### Table of crystals that contain gold with density, volume per atom and bulk modulus

Here are 12 crystals that contain gold with their density, volume per atom and bulk modulus. These values come from PBEsol calculations run in VASP 6.6.1.

```
crystal     structure  density (g/cm³)  volume per atom (Å³)  bulk modulus (GPa)
Rb3AuO          Pm-3m             4.74                  32.9                18.1
Na3Au           Fm-3m             4.68                  23.6                21.8
KNa2AuO        P4/mmm             4.50                  22.0                28.6
In3Ni2Au         Cmmm             9.91                  18.4               112.0
Mg2AuRh        P4/mmm             9.22                  15.7               115.6
Mg4AuRh3        Im-3m             8.28                  15.1               122.3
Hf2CoAuSn2        R3m            11.81                  19.9               138.6
TiAlAu       P6_3/mmc             9.45                  15.9               144.7
NiAu2Sn        P4/mmm            14.46                  16.4               148.5
BeAu        CsCl type            13.63                  12.5               167.7
Ti2CoAuGe2     Pmn2_1             9.32                  14.7               168.0
Au7Pd           Fm-3m            18.53                  16.6               179.9
```

There is a general tendency for the bulk modulus to be lower when the volume per atom is larger, but it is a tendency, not a strict rule. Compare Au7Pd with Mg4AuRh3. Although Au7Pd has the larger volume per atom, 16.6 Å³ against 15.1 Å³, its bulk modulus of 179.9 GPa is higher than that of Mg4AuRh3, 122.3 GPa.

Likewise, Hf2CoAuSn2 does not follow the pattern when compared with Mg2AuRh. Its volume per atom is larger, at 19.9 Å³ against 15.7 Å³, while its bulk modulus, at 138.6 GPa, is higher than that of Mg2AuRh, which is 115.6 GPa. In this set, Rb3AuO has the largest volume per atom, 32.9 Å³, and BeAu the smallest, 12.5 Å³.